**Crystals that contain strontium: formation energy, effective electron mass and effective hole mass**

The table below lists the formation energy, effective electron mass and effective hole mass of 6 crystals that contain strontium, as calculated with WC in GPAW 26.7.0. The mean atomic mass given in the table is derived from the composition rather than from the calculations.

```
crystal	structure	formation energy (eV/atom)	electron mass (mₑ)	hole mass (mₑ)	mean atomic mass (u)
SrAg2S2	P-3m1	-0.92	0.135	0.31	73.50
SrAg2Te2	P-3m1	-0.71	0.092	0.18	111.71
Sr3SeO2	P-3m1	-2.43	0.456	0.59	62.30
SrPH	R3m	-0.78	0.376	0.30	39.87
SrAg2Se2	P-3m1	-0.86	0.068	0.16	92.26
SrAsH	R3m	-0.73	0.349	0.23	54.52
```

Among the crystals in the table, Sr3SeO2 has the largest effective electron mass, at 0.456 mₑ, while SrAg2Se2 has the smallest, at 0.068 mₑ. As a rule, those crystals whose effective hole mass is larger also have an effective electron mass that is larger. Not every crystal fits. SrAg2S2 has a larger effective hole mass than SrPH (0.31 mₑ against 0.30 mₑ), but a smaller effective electron mass (0.135 mₑ against 0.376 mₑ). A mean effective electron mass of 0.098 mₑ is found for the 3 entries that contain silver, against 0.394 mₑ for the rest of the table. Replacing one element by its heavier congeners gives SrAg2S2 0.135 mₑ, SrAg2Se2 0.068 mₑ, SrAg2Te2 0.092 mₑ, and the effective electron mass changes direction along the way.